## Effective electron mass, mean nearest-neighbour distance and effective hole mass of sheets that contain sulfur

For 7 sheets that contain sulfur, the table gives the effective electron mass, mean nearest-neighbour distance and effective hole mass as obtained from PBEsol calculations carried out with GPAW 26.7.0.

| crystal | electron mass (mₑ) | mean nearest-neighbour distance (Å) | hole mass (mₑ) |
|---|---|---|---|
| Mo4TeSeS6 | 0.70 | 2.43 | 0.7 |
| WMo3Se2S6 | 0.50 | 2.41 | 0.6 |
| ZrS2 | 0.46 | 2.55 | 0.2 |
| WMoSeS3 | 0.46 | 2.41 | 0.5 |
| Al8Te4Se3S | 0.45 | 2.52 | 0.2 |
| W3SeS5 | 0.32 | 2.41 | 0.4 |
| Ga6TeSe2S3 | 0.19 | 2.43 | 0.2 |

If the crystals are compared in pairs, the one with the larger effective hole mass mostly has the larger effective electron mass too. The trend does not hold for W3SeS5 and ZrS2. With 0.4 mₑ, W3SeS5 has the larger effective hole mass (against 0.2 mₑ for ZrS2), but its effective electron mass is smaller: 0.32 mₑ against 0.46 mₑ. If we separate the 3 crystals that contain molybdenum from the others, their mean effective hole mass is 0.6 mₑ against 0.2 mₑ.